**Data for films that contain gallium: calculated surface energy and mean nearest-neighbour distance**

The following data cover 8 films that contain gallium. For each, the table gives the surface energy and mean nearest-neighbour distance, calculated with PET-MAD-S 1.6 in UPET 0.3.1.

```
crystal,crystal structure,film,surface energy (J/m²),mean nearest-neighbour distance (Å)
Th2Ga(100),I4/mcm,11.2 Å,1.5,3.0315
GaIn3Sb4(010),Cm,4.6 Å,0.4,2.7088
Al3Ga2Sb5(11-20),R3m,6.5 Å,0.6,2.6466
AlGa2Sb3(11-20),P3m1,8.8 Å,0.6,2.6459
GaIn2SbAs2(010),Imm2,12.9 Å,0.6,2.5559
Ga5Sb2As2P(100),Imm2,6.3 Å,0.7,2.4465
Ga2InP3(010),Imm2,5.9 Å,0.9,2.3726
AlGaPN(11-20),R3m,7.0 Å,0.6,1.9148
```

Knowing the surface energy of a crystal here tells one little about its mean nearest-neighbour distance. The largest mean nearest-neighbour distance in the table belongs to Th2Ga(100) (3.0315 Å). The smallest mean nearest-neighbour distance belongs to AlGaPN(11-20) (1.9148 Å).